On the formation energy, density and volume per atom of crystals of three elements

Calculations with SevenNet-l3i5 in SevenNet provide the formation energy, density and volume per atom of the 12 crystals of three elements gathered in the table below. Unlike the other columns, the mean atomic mass requires no calculation of this kind, since it is fixed by the formula alone.

```
crystal   structure  mean atomic mass (u)  formation energy (eV/atom)  density (g/cm³)  volume per atom (Å³)
Pd3Rh5Mo       Imm2                103.31                      -0.065            11.57                  14.8
NiRuGe2      P4/mmm                 76.26                      -0.151             9.52                  13.3
Fe6Co5Pd       Pmmm                 61.35                      -0.077             8.64                  11.8
V2GaC      P6_3/mmc                 45.90                      -0.546             6.35                  12.0
Ag3PO4        P-43n                 52.32                      -1.070             6.08                  14.3
Zr3GeO8        P2/m                 39.52                      -2.831             5.28                  12.4
AlMo4S8       F-43m                 51.33                      -0.853             4.68                  18.2
CsCu3O2       P-3m1                 59.26                      -0.745             4.50                  21.9
Li2CuO2        Immm                 21.88                      -1.379             3.58                  10.1
Ge2SnO6        C222                 40.00                      -1.455             3.55                  18.7
Na2TeO4        Fddd                 33.94                      -1.359             3.48                  16.2
MgSiAs2       I-42d                 50.56                      -0.314             3.48                  24.1
```

Comparing the mean atomic mass with the formation energy, one finds that the two mostly rise together, a higher mean atomic mass going with a higher formation energy in most of the table. Compare Ag3PO4 and V2GaC. Although the mean atomic mass of Ag3PO4 is higher (52.32 u against 45.90 u), its formation energy (-1.070 eV/atom) is lower than the -0.546 eV/atom of V2GaC. Of the crystals listed, Pd3Rh5Mo has the highest formation energy, -0.065 eV/atom, and Zr3GeO8 the lowest, at -2.831 eV/atom.